# Computed shear modulus and mean nearest-neighbour distance for crystals that contain barium

This report covers 10 crystals that contain barium. Their shear modulus and mean nearest-neighbour distance were obtained from rigid-ion Morse calculations carried out in LAMMPS and are given in the following table.

```
crystal       structure  shear modulus (GPa)  mean nearest-neighbour distance (Å)
Ba2GeSnO6        P4/mmm                 96.5                                 2.13
Ba4SrZr5O15        Cmmm                103.1                                 2.26
Ba3SrCa2O6        P-62m                 33.2                                 2.54
BaGeO3             R-3m                 69.3                                 2.06
Ba2SrO3            Cmcm                 29.3                                 2.66
Ba3MgO4           Pm-3m                 32.7                                 2.66
BaSrZrTiO6         Pmmm                 95.3                                 2.16
BaSr2O3            Cmcm                 32.9                                 2.60
BaSrGe2O6         Fm-3m                101.9                                 2.10
BaSr2Ti2SnO9       P3m1                 91.2                                 2.14
```

Among all entries, the shear modulus is highest for Ba4SrZr5O15, with 103.1 GPa, and lowest for Ba2SrO3, with 29.3 GPa. Where the mean nearest-neighbour distance is larger, the shear modulus is usually lower. Ba4SrZr5O15 and BaGeO3 form an exception: the larger mean nearest-neighbour distance belongs to Ba4SrZr5O15 (2.26 Å, compared with 2.06 Å), whereas its shear modulus (103.1 GPa) is higher than that of BaGeO3 (69.3 GPa).